Here you find 6 films that contain arsenic with their electron affinity, ionisation energy and minimum direct gap, each calculated with rev-vdW-DF2 in VASP 6.6.1. The structures come from an earlier relaxation with PBE, not with the method used here.

\begin{tabular}{lrrrrr}
\hline
crystal & crystal structure & film & electron affinity (eV) & ionisation energy (eV) & minimum direct gap (eV) \\
\hline
Al5As4P(11-20) & R3m & 6.0 Å & 5.185 & 5.56 & 0.39 \\
In2SbAs(100) & Pmn2\_1 & 6.8 Å & 4.512 & 4.91 & 0.40 \\
Al4BiSbAs2(11-20) & R3m & 10.7 Å & 4.477 & 4.87 & 0.75 \\
InAs(11-20) & wurtzite & 8.7 Å & 4.353 & 5.25 & 0.90 \\
ZnAs(001) & Pbca & 11.5 Å & 4.340 & 4.87 & 0.70 \\
AlIn2AsP2(11-20) & P3m1 & 10.4 Å & 4.331 & 5.43 & 1.14 \\
\hline
\end{tabular}

- The electron affinity is largest for Al5As4P(11-20), at 5.185 eV, and smallest for AlIn2AsP2(11-20), at 4.331 eV.
- In general, a larger electron affinity goes with a smaller minimum direct gap in this table.
- The tendency breaks for Al4BiSbAs2(11-20) and ZnAs(001). With 4.477 eV against 4.340 eV, the electron affinity of Al4BiSbAs2(11-20) is larger, yet its minimum direct gap (0.75 eV) is larger than that of ZnAs(001) (0.70 eV).
- ZnAs(001) and AlIn2AsP2(11-20) have nearly the same electron affinity (4.340 eV and 4.331 eV) but clearly different minimum direct gaps: 0.70 eV and 1.14 eV.